Listed below are the longitudinal speed of sound, band gap, formation energy and mean nearest-neighbour distance of 8 crystals of space group R3m, each of them calculated at the PBE level with VASP.

```json
[
  {"crystal": "ScInCdO4", "longitudinal speed of sound (km/s)": 5.68, "band gap (eV)": 1.23, "formation energy (eV/atom)": -2.065, "mean nearest-neighbour distance (Å)": 2.1365},
  {"crystal": "Na3LiBr3Cl", "longitudinal speed of sound (km/s)": 2.99, "band gap (eV)": 4.27, "formation energy (eV/atom)": -1.641, "mean nearest-neighbour distance (Å)": 2.5996},
  {"crystal": "Y2ScAlN4", "longitudinal speed of sound (km/s)": 7.81, "band gap (eV)": 0.29, "formation energy (eV/atom)": -1.492, "mean nearest-neighbour distance (Å)": 2.2897},
  {"crystal": "Mg2AsBr", "longitudinal speed of sound (km/s)": 3.44, "band gap (eV)": 0.15, "formation energy (eV/atom)": -0.759, "mean nearest-neighbour distance (Å)": 2.5802},
  {"crystal": "Ga3InSbP3", "longitudinal speed of sound (km/s)": 4.90, "band gap (eV)": 0.20, "formation energy (eV/atom)": -0.243, "mean nearest-neighbour distance (Å)": 2.4712},
  {"crystal": "InBPN", "longitudinal speed of sound (km/s)": 6.66, "band gap (eV)": 0.00, "formation energy (eV/atom)": -0.147, "mean nearest-neighbour distance (Å)": 1.8232},
  {"crystal": "Sb7As", "longitudinal speed of sound (km/s)": 3.17, "band gap (eV)": 0.00, "formation energy (eV/atom)": 0.014, "mean nearest-neighbour distance (Å)": 2.8521},
  {"crystal": "Si6SnPb", "longitudinal speed of sound (km/s)": 5.32, "band gap (eV)": 0.00, "formation energy (eV/atom)": 0.227, "mean nearest-neighbour distance (Å)": 2.4660}
]
```

Of all the crystals listed, Y2ScAlN4 shows the highest longitudinal speed of sound (7.81 km/s), while the lowest longitudinal speed of sound belongs to Na3LiBr3Cl (2.99 km/s). On the whole, crystals with a higher longitudinal speed of sound tend to have a smaller mean nearest-neighbour distance, although the tendency is not without exceptions. Y2ScAlN4 runs against this tendency: its longitudinal speed of sound of 7.81 km/s is higher than that of ScInCdO4 (5.68 km/s), yet its mean nearest-neighbour distance, 2.2897 Å, is larger than the 2.1365 Å found for ScInCdO4.

Measured band gaps are, as a rule, larger than those calculated with PBE.